**Band gap, effective electron mass and mean nearest-neighbour distance of crystals that contain cadmium from calculation**

I ran PBE+D3(BJ) calculations in VASP for 10 crystals that contain cadmium, and the table gives the band gap, effective electron mass and mean nearest-neighbour distance that came out of them.

\begin{tabular}{lrrrr}
\hline
crystal & structure & band gap (eV) & electron mass (mₑ) & mean nearest-neighbour distance (Å) \\
\hline
Ga2CdSiO6 & P-3m1 & 0.4 & 0.2 & 1.8947 \\
CaCdH2F2 & Cmmm & 3.1 & 0.5 & 1.9706 \\
Mg2ZnCdCl8 & P-1 & 4.1 & 0.5 & 2.5046 \\
CdHg3Br8 & P-42m & 1.5 & 0.3 & 2.6524 \\
ZnCdTe2 & P-4m2 & 0.9 & 0.1 & 2.6945 \\
Cd3HgBr3Cl5 & Cm & 2.4 & 0.4 & 2.6973 \\
CdHg3I3Br5 & Pmm2 & 1.2 & 0.2 & 2.7059 \\
CdHg3I5Br3 & Pmm2 & 1.1 & 0.2 & 2.7433 \\
Rb2CdI2Cl2 & I4/mmm & 2.3 & 0.4 & 2.9735 \\
CaCdI4 & C2/m & 2.3 & 0.6 & 3.0367 \\
\hline
\end{tabular}

On the whole, the effective electron mass is larger where the band gap is larger, though not in every case. Compare CaCdH2F2 with CaCdI4. Although CaCdH2F2 has the larger band gap, 3.1 eV against 2.3 eV, its effective electron mass of 0.5 mₑ is smaller than that of CaCdI4, 0.6 mₑ.